Calculated change in volume per atom and distance to the site's neighbours of point defects in crystals that contain lithium

The change in volume per atom and distance to the site's neighbours given here for 6 point defects in crystals that contain lithium come from r2SCAN+rVV10 calculations in VASP 6.6.1.

```
crystal	crystal structure	defect	change in volume (%)	mean distance to neighbours (Å)
Li5In4	P-3m1	Al-doped, cell of 36 atoms	-1.0	3.07
Li3Sb	P6_3/mmc	Cd-doped, cell of 24 atoms	0.9	2.97
LiAlGe	half-Heusler	Sb-doped, cell of 48 atoms	1.2	2.75
NaLiSi2Ge2N6	Cm	16.7% C	2.5	1.88
LiAlO2	R-3m	Cd-doped, cell of 64 atoms	5.1	2.29
LiH2N	P4_2/ncm	25% Mn	14.7	2.36
```

A larger distance to the site's neighbours tends to go with a smaller change in volume per atom. LiH2N with 25% Mn and NaLiSi2Ge2N6 with 16.7% C run against the tendency. LiH2N with 25% Mn has the larger distance to the site's neighbours, 2.36 Å against 1.88 Å, yet the larger change in volume per atom, 14.7 % against 2.5 %.